**Sheets that contain nitrogen compared by ionisation energy, electron affinity, mean nearest-neighbour distance and band gap**

Here we collect calculated values of the ionisation energy, electron affinity, mean nearest-neighbour distance and band gap for 8 sheets that contain nitrogen. Every value comes from revPBE calculations run in SIESTA 5.4.2.

```
crystal	ionisation energy (eV)	electron affinity (eV)	mean nearest-neighbour distance (Å)	band gap (eV)
ZrIN	4.98	4.3	2.475	0.72
ZrBrN	6.11	4.5	2.423	1.58
ZrNCl	6.56	4.7	2.366	1.83
Al3BN4	5.41	2.3	1.637	3.13
AlN	5.37	2.2	1.817	3.14
AlBN2	5.50	1.6	1.552	3.93
AlB3N4	5.63	1.2	1.512	4.39
BN	5.85	1.3	1.462	4.54
```

There is a tendency, rather than a strict rule, for a larger band gap to accompany a smaller mean nearest-neighbour distance. The trend does not hold for AlN and Al3BN4. Although the band gap of AlN is larger (3.14 eV against 3.13 eV), its mean nearest-neighbour distance of 1.817 Å is larger than the 1.637 Å of Al3BN4. The mean nearest-neighbour distance ranges from 1.462 Å for BN up to 2.475 Å for ZrIN.